For 11 crystals that contain iodine, the effective electron masses given below were computed with CP2K at the PBE+D3(BJ) level. Structural relaxation preceded the present calculations and was carried out with PBEsol. The mean atomic mass is fixed by the chemical formula and therefore does not depend on the calculations.

```
crystal      structure  mean atomic mass (u)  electron mass (mₑ)
K4ICl3           Pm-3m                  48.7                0.42
Na2HIO            Pnma                  38.0                0.39
K2ICl           P4/mmm                  60.1                0.39
LiInPI             R3m                  69.9                0.38
K4I3Cl           Pm-3m                  71.6                0.36
KI           rock salt                  83.0                0.33
Ag2HIO            Pnma                  71.9                0.29
Cu2HIO            Pnma                  54.2                0.22
Mg2AsI             R3m                  62.6                0.14
Cs2Ge2I3Br3         Cm                 103.1                0.11
Rb2Ge2I3Br3         Cm                  93.7                0.11
```

The effective electron mass generally runs counter to the mean atomic mass, being smaller in crystals whose mean atomic mass is higher. One departure from the trend concerns LiInPI and Cu2HIO: the mean atomic mass of LiInPI is higher (69.9 u versus 54.2 u), yet its effective electron mass (0.38 mₑ) is larger than that of Cu2HIO (0.22 mₑ). The 3 crystals that contain chlorine have a mean effective electron mass of 0.39 mₑ, compared with 0.25 mₑ for the remaining entries.